**Computed band gap and formation energy for crystals that contain yttrium**

For 10 crystals that contain yttrium, I ran PBE calculations in VASP 6.6.1 and collected the band gap and formation energy in the table below.

| crystal | structure | band gap (eV) | formation energy (eV/atom) |
|---|---|---|---|
| LaY4Mg5 | P4/mmm | 0.00 | -0.1047 |
| LaYAl6 | P-6m2 | 0.00 | -0.4402 |
| Y2InPdSn4 | P4/mmm | 0.00 | -0.5311 |
| YPd2Sb2 | P4/nmm | 0.00 | -0.7151 |
| YGe | Cmcm | 0.00 | -0.9020 |
| Y4AlInN6 | Pmmn | 0.95 | -1.1635 |
| YTe | NiAs type | 0.00 | -1.3343 |
| YCrO3 | R3c | 1.59 | -2.7812 |
| YNbO4 | Cmmm | 2.26 | -3.0615 |
| YAlO3 | cubic perovskite | 2.85 | -3.2048 |

LaY4Mg5 has the highest formation energy in the table at -0.1047 eV/atom, and YAlO3 the lowest formation energy at -3.2048 eV/atom. The band gap and the formation energy tend to move in opposite directions in this table. Y4AlInN6 has a larger band gap than YTe (0.95 eV vs. 0.00 eV), yet the formation energy of Y4AlInN6 is higher: -1.1635 eV/atom vs. -1.3343 eV/atom. The mean formation energy is -3.0158 eV/atom among the 3 crystals that contain oxygen and -0.7416 eV/atom among the others.